Summary of formation energy and density of states near the Fermi level for crystals that contain nickel

The table below gives the calculated formation energy and density of states near the Fermi level of 11 crystals that contain nickel, obtained with PBEsol in VASP. The mean atomic mass column is derived from the formula and is not a result of the runs.

```
crystal            formation energy (eV/atom)  DOS within 0.2 eV of the Fermi level (states/eV per atom)  mean atomic mass (u)
Ni2PdSi6 (I4/mmm)                     -0.3897                                                      0.318                    44
BaZrNi2Sb2 (R3m)                      -0.6946                                                      0.343                    98
LaNi2As2 (P4/nmm)                     -0.9238                                                      0.416                    81
NiCuAgSn (R3m)                         0.0149                                                      0.417                    87
HfNiPd2Si4 (Pm)                       -0.4731                                                      0.482                    70
Ga4CdNiBi4 (C222)                      0.1021                                                      0.512                   129
TiAl4CoNi2 (Pmmm)                     -0.4841                                                      0.671                    42
FeNi5 (Pmmm)                          -0.0347                                                      1.152                    58
Ni3IrRu4 (Fmm2)                        0.1130                                                      1.262                    97
Ni8PC (P4/mmm)                         0.3286                                                      1.390                    51
Ni4Rh (R-3m)                           0.0642                                                      1.663                    68
```

Crystals with a higher density of states near the Fermi level tend to have a higher formation energy as well. Compare TiAl4CoNi2 and NiCuAgSn: 0.671 states/eV per atom against 0.417 states/eV per atom for the density of states near the Fermi level, but -0.4841 eV/atom against 0.0149 eV/atom for the formation energy, so the formation energy of TiAl4CoNi2 is lower despite its higher density of states near the Fermi level. LaNi2As2 and Ni2PdSi6 go against the tendency too. Although the density of states near the Fermi level of LaNi2As2 (0.416 states/eV per atom) is higher than that of Ni2PdSi6 (0.318 states/eV per atom), the formation energy of LaNi2As2 (-0.9238 eV/atom) is lower than that of Ni2PdSi6 (-0.3897 eV/atom). Calculations of this kind do not show whether all of these crystals can be made, and some exist only on paper.